Here we have 9 crystals of space group R3m. For each one the table gives the elastic constant C33, density and Poisson's ratio. These are calculated values, from SevenNet-0 runs in SevenNet.

```
crystal    C33 (GPa)  density (g/cm³)  Poisson's ratio
Ga5SbP2N2         89             4.93             0.38
GeSnPb6C6        131             8.85             0.41
SrCaNF            93             3.77             0.31
ZrMoCN           299             7.87             0.40
Al5SbP2N2        155             3.31             0.36
Mg4TeSeS2         82             2.86             0.33
HfTaC            308            13.59             0.37
KVS2             107             3.07             0.31
Al5AsP2N2        236             2.99             0.34
```

The mean Poisson's ratio is 0.39 for the 3 crystals that contain carbon. It is 0.34 for the others in the table. The Poisson's ratio and the density tend to rise together in this table. A crystal with a higher Poisson's ratio will most often have a higher density. A few may break the pattern. Not every pair follows the trend. For Al5AsP2N2 the Poisson's ratio is 0.34 and the density is 2.99 g/cm³. For SrCaNF they are 0.31 and 3.77 g/cm³. So Al5AsP2N2 has the higher Poisson's ratio, but its density is lower.